## Mean nearest-neighbour distance and minimum direct gap for a set of crystals that contain indium

We calculated the mean nearest-neighbour distance and minimum direct gap of 12 crystals that contain indium with r2SCAN. The calculations used VASP 6.6.1. The table gives the results. The column for mean atomic mass is derived from the formula rather than calculated.

```json
[
  {"crystal": "Al2GaInO6 (Cm)", "mean nearest-neighbour distance (Å)": 1.8542, "minimum direct gap (eV)": 3.17, "mean atomic mass (u)": 33.45},
  {"crystal": "Sc4InBN6 (P3m1)", "mean nearest-neighbour distance (Å)": 1.9781, "minimum direct gap (eV)": 1.10, "mean atomic mass (u)": 32.46},
  {"crystal": "AlIn5N6 (R3)", "mean nearest-neighbour distance (Å)": 2.0433, "minimum direct gap (eV)": 0.63, "mean atomic mass (u)": 57.09},
  {"crystal": "ScIn2BN4 (C2/m)", "mean nearest-neighbour distance (Å)": 2.0573, "minimum direct gap (eV)": 0.64, "mean atomic mass (u)": 42.68},
  {"crystal": "Sc3Al2InN6 (Pmm2)", "mean nearest-neighbour distance (Å)": 2.1309, "minimum direct gap (eV)": 1.42, "mean atomic mass (u)": 32.31},
  {"crystal": "ScGa2InN4 (P2/m)", "mean nearest-neighbour distance (Å)": 2.1613, "minimum direct gap (eV)": 1.37, "mean atomic mass (u)": 44.41},
  {"crystal": "ScAlIn2N4 (Cmmm)", "mean nearest-neighbour distance (Å)": 2.1884, "minimum direct gap (eV)": 1.54, "mean atomic mass (u)": 44.70},
  {"crystal": "Sc2InN3 (Immm)", "mean nearest-neighbour distance (Å)": 2.2444, "minimum direct gap (eV)": 2.08, "mean atomic mass (u)": 41.13},
  {"crystal": "Al2InAs3 (I-4m2)", "mean nearest-neighbour distance (Å)": 2.4927, "minimum direct gap (eV)": 1.58, "mean atomic mass (u)": 65.59},
  {"crystal": "AlInSbAs (Pmm2)", "mean nearest-neighbour distance (Å)": 2.5896, "minimum direct gap (eV)": 0.56, "mean atomic mass (u)": 84.62},
  {"crystal": "In2CdSe4 (spinel)", "mean nearest-neighbour distance (Å)": 2.6900, "minimum direct gap (eV)": 0.84, "mean atomic mass (u)": 93.99},
  {"crystal": "LiInTe2 (I-42d)", "mean nearest-neighbour distance (Å)": 2.7769, "minimum direct gap (eV)": 1.92, "mean atomic mass (u)": 94.24}
]
```

The mean nearest-neighbour distance ranges from 1.8542 Å for Al2GaInO6 to 2.7769 Å for LiInTe2. A trend links the two properties. When the mean nearest-neighbour distance is larger, the mean atomic mass is usually higher as well. Compare Sc2InN3 with AlIn5N6. The mean nearest-neighbour distance of Sc2InN3 is larger, at 2.2444 Å against 2.0433 Å. But its mean atomic mass is lower, at 41.13 u against 57.09 u.